### Computed maximum gap near the Fermi level and change in volume per atom for point defects in crystals that contain caesium

The table lists the maximum gap near the Fermi level and change in volume per atom of 10 point defects in crystals that contain caesium, which we calculate with PBEsol in Quantum ESPRESSO.

\begin{tabular}{lrrrr}
\hline
crystal & crystal structure & defect & max. gap near the Fermi level (eV) & change in volume (\%) \\
\hline
Cs2ZrI6 & Fm-3m & 25\% Ba & 1.86 & -0.84 \\
Cs2IF & P4/mbm & Se-doped, cell of 32 atoms & 2.28 & -1.11 \\
CsAlO2 & I4\_1/amd & Si-doped, −1\% biaxial strain in the (001) plane, cell of 32 atoms & 4.41 & -0.51 \\
Cs2LiInCl6 & Fm-3m & 8.33\% O & 2.45 & -1.87 \\
Cs3CuO & P6\_3/mmc & N-doped, cell of 30 atoms & 0.57 & 1.26 \\
Cs4IClF2 & P4/m & Te-doped, cell of 32 atoms & 2.72 & 3.97 \\
CsHSO4 & P2\_1/c & F-doped, cell of 28 atoms & 3.34 & 3.57 \\
Cs2TiF6 & P-3m1 & 8.33\% O & 2.73 & 0.71 \\
Cs2YAgCl6 & Fm-3m & Zn-doped, cell of 40 atoms & 2.19 & 0.13 \\
CsI3 & Pnma & S-doped, cell of 32 atoms & 1.21 & -0.05 \\
\hline
\end{tabular}

With 3.97 %, Te-doped Cs4IClF2 tops the table in change in volume per atom, and Cs2LiInCl6 with 8.33% O comes last with −1.87 %. The change in volume per atom and the maximum gap near the Fermi level show no clear relation in this table.